Computed volume per atom and density for a set of crystals with the fluorite structure

The table below collects the calculated volume per atom and density of 16 crystals with the fluorite structure, obtained with PBE in VASP 6.6.1. Mean atomic masses are taken from the formula rather than from the calculations.

\begin{tabular}{lrrr}
\hline
crystal & mean atomic mass (u) & volume per atom (Å³) & density (g/cm³) \\
\hline
NiN2 & 29 & 8.43 & 5.7 \\
CuO2 & 32 & 9.37 & 5.6 \\
MgF2 & 21 & 10.41 & 3.3 \\
HfF2 & 72 & 12.82 & 9.3 \\
RhRu2 & 102 & 16.59 & 10.2 \\
ScSi2 & 34 & 20.10 & 2.8 \\
MoSe2 & 85 & 20.60 & 6.8 \\
GaSe2 & 76 & 22.94 & 5.5 \\
PtSn2 & 144 & 23.43 & 10.2 \\
WSb2 & 142 & 24.19 & 9.8 \\
TiIn2 & 93 & 24.69 & 6.2 \\
PtTe2 & 150 & 25.85 & 9.6 \\
CdSn2 & 117 & 29.15 & 6.6 \\
SiPb2 & 147 & 30.09 & 8.1 \\
CsSi2 & 63 & 35.55 & 2.9 \\
RbTe2 & 114 & 43.53 & 4.3 \\
\hline
\end{tabular}

As a rule, the mean atomic mass tends to be higher where the volume per atom is larger. One exception is CsSi2: its volume per atom is larger than that of PtSn2 (35.55 Å³ against 23.43 Å³), yet its mean atomic mass, 63 u, is lower than that of PtSn2, 144 u. The volume per atom ranges from 8.43 Å³ for NiN2 to 43.53 Å³ for RbTe2.